# Computed minimum direct gap, ionisation energy and electron affinity of selected films with (100) faces

Below are the minimum direct gap, ionisation energy and electron affinity of 14 films with (100) faces. The values are results of HSE06@PBE calculations carried out with GPAW 26.7.0. The crystal structures had been relaxed with PBE before these calculations.

```
crystal       crystal structure             film  minimum direct gap (eV)  ionisation energy (eV)  electron affinity (eV)
GaInN2(100)              Pmn2_1            8.5 Å                     1.67                     6.2                   4.576
YZnAsO(100)              P4/nmm            4.0 Å                     1.73                     4.7                   2.980
Al4N3F3(100)                 C2            4.1 Å                     1.74                     5.3                   3.692
BaS2(100)                  Cmmm            8.6 Å                     1.94                     4.1                   2.130
GaAlAs2(100)              P-4m2           10.2 Å                     1.95                     5.5                   4.080
SiGe(100)                  Pmna  6.0 Å, H-capped                     2.05                     5.1                   3.058
HfGeO4(100)                Cmmm           16.5 Å                     2.56                     9.1                   6.507
GaAlN2(100)              Pmn2_1            4.8 Å                     2.77                     6.3                   3.559
SnO2(100)                  Pbcn            7.2 Å                     2.79                     9.3                   6.616
Mg2ZnO3(100)               C2/m           19.2 Å                     4.27                     6.6                   2.379
Na3HF2(100)                C2/m           15.1 Å                     4.56                     5.3                   0.829
HfO2(100)                Pca2_1           10.6 Å                     5.92                     8.3                   2.369
CsClO3(100)              Pmn2_1           16.4 Å                     6.76                     7.4                   0.807
SiO2(100)              P4_12_12            7.6 Å                     7.50                     9.4                   1.892
```

Crystals with a larger minimum direct gap mostly also have a higher ionisation energy. One exception is SiGe(100). Its minimum direct gap is larger than that of GaInN2(100) (2.05 eV against 1.67 eV), but its ionisation energy, 5.1 eV, is lower than that of GaInN2(100), 6.2 eV. Na3HF2(100) and HfGeO4(100) form another exception. Although Na3HF2(100) has a larger minimum direct gap than HfGeO4(100) (4.56 eV and 2.56 eV), the ionisation energy of Na3HF2(100) (5.3 eV) is lower than that of HfGeO4(100) (9.1 eV).